## Calculated distance to the site's neighbours and change in volume per atom of point defects in crystals that contain tin

The 8 point defects in crystals that contain tin in the table below were calculated with PET-OMat-S in UPET 0.3.1, and for each we give the distance to the site's neighbours and change in volume per atom.

```
crystal,crystal structure,defect,mean distance to neighbours (Å),change in volume (%)
AuPtSn2,P-3m1,"Al-doped, cell of 36 atoms",2.71,-1.0
Cu2ZnSnS4,I-42m,"Ca-doped, cell of 32 atoms",2.65,2.9
Si3SnC4,P3m1,"Bi-doped, cell of 32 atoms",2.19,0.9
Cu5AgSn2,Amm2,20% Au,2.87,6.4
Si4GeSn3,P-43m,"As-doped, cell of 32 atoms",2.51,0.3
SiSn,Cm,12.5% Ga,2.51,-3.2
KLiSnN2,P-4m2,25% In,2.19,1.5
HfSi2SnO8,I-4m2,"Sc-doped, cell of 48 atoms",2.24,0.4
```

The 4 crystals that contain silicon have a mean distance to the site's neighbours of 2.36 Å, compared with 2.60 Å for the rest. In this table, the distance to the site's neighbours shows no clear dependence on the change in volume per atom.